For 18 crystals that contain indium, I calculated the formation energy and mean nearest-neighbour distance with r2SCAN+rVV10, using VASP. The values are collected below. Unlike the other columns, the mean atomic mass is taken from the formula rather than from any calculation.

\begin{tabular}{lrrrr}
\hline
crystal & structure & mean atomic mass (u) & formation energy (eV/atom) & mean nearest-neighbour distance (Å) \\
\hline
InB3As2N2 & P3m1 & 41 & 0.648 & 1.973 \\
GaInO2 & P4mm & 54 & -1.224 & 2.022 \\
InB2As3 & Fmm2 & 60 & 0.360 & 2.048 \\
Ga2InSbN2 & P3m1 & 67 & -0.103 & 2.119 \\
YSc4InN6 & Cm & 39 & -1.837 & 2.228 \\
In2Ge2O5 & P-3m1 & 51 & -1.205 & 2.237 \\
In2CS & R3m & 68 & 0.082 & 2.273 \\
YSc2InN4 & P2/m & 44 & -1.634 & 2.287 \\
AlGaIn2As4 & P-42m & 78 & -0.420 & 2.507 \\
In2IN & P-6m2 & 93 & 0.020 & 2.578 \\
In2SeS & R3m & 85 & -0.689 & 2.585 \\
In2Ge2S5 & P-3m1 & 59 & -0.539 & 2.605 \\
In8WSe6S & P3m1 & 101 & -0.329 & 2.624 \\
InNiSn & half-Heusler & 97 & -0.227 & 2.662 \\
InAuSb2 & P3m1 & 139 & 0.066 & 2.702 \\
In2TeSe & P3m1 & 109 & -0.526 & 2.743 \\
InPd3 & Cu3Au type & 109 & -0.475 & 2.821 \\
InGeSbTe4 & Cm & 117 & -0.190 & 2.919 \\
\hline
\end{tabular}

Of the crystals listed, InGeSbTe4 has the largest mean nearest-neighbour distance, at 2.919 Å, while InB3As2N2 has the smallest, at 1.973 Å. As a rule, though not without exceptions, a higher mean atomic mass goes together with a larger mean nearest-neighbour distance in this table.

One departure from the trend: InB2As3 has a higher mean atomic mass than YSc2InN4 (60 u versus 44 u), while its mean nearest-neighbour distance is smaller (2.048 Å versus 2.287 Å). For InB2As3 the mean atomic mass is 60 u, and for In2Ge2S5 it is 59 u, so the two are close. Their mean nearest-neighbour distances, however, are 2.048 Å and 2.605 Å.